### Table of maximum atomic spin moment and gap between filled and empty levels for point defects in crystals that contain oxygen

The values below are maximum atomic spin moment and gap between filled and empty levels of 11 point defects in crystals that contain oxygen, computed with PBEsol as implemented in CP2K. The crystal structures were relaxed beforehand with a different method, r2SCAN.

```
crystal      crystal structure                        defect  max. spin moment of an atom (μB)  gap between filled and empty levels (eV)
In6WO12                    R-3                       8.33% N                              0.83                                      0.59
Ta2NbSbO10                  Cm                          5% N                              0.83                                      0.73
LaTaO4                  Cmc2_1                       6.25% P                              0.75                                      0.48
Mg2ZnCdS2O2                 Pm                         25% N                              0.74                                      0.00
LaAlO3                    R-3c    Ag-doped, cell of 40 atoms                              0.68                                      0.88
HfW2O8                   P-3m1    Ta-doped, cell of 33 atoms                              0.63                                      0.00
Mg2SiO4                 Cmc2_1    Sb-doped, cell of 42 atoms                              0.56                                      0.13
ZrO2                    Pca2_1                      12.5% Ca                              0.49                                      0.08
AgCNO                      R3m   N vacancy, cell of 31 atoms                              0.36                                      0.00
Ba2ZnGe2O7             P-42_1m  Ba vacancy, cell of 23 atoms                              0.26                                      0.00
CaSnO3                     R-3    Ga-doped, cell of 40 atoms                              0.13                                      0.00
```

Where the gap between filled and empty levels is larger, the maximum atomic spin moment is usually larger too. Sb-doped Mg2SiO4 has a larger gap between filled and empty levels than Mg2ZnCdS2O2 with 25% N (0.13 eV against 0.00 eV), yet its maximum atomic spin moment is smaller: 0.56 μB against 0.74 μB.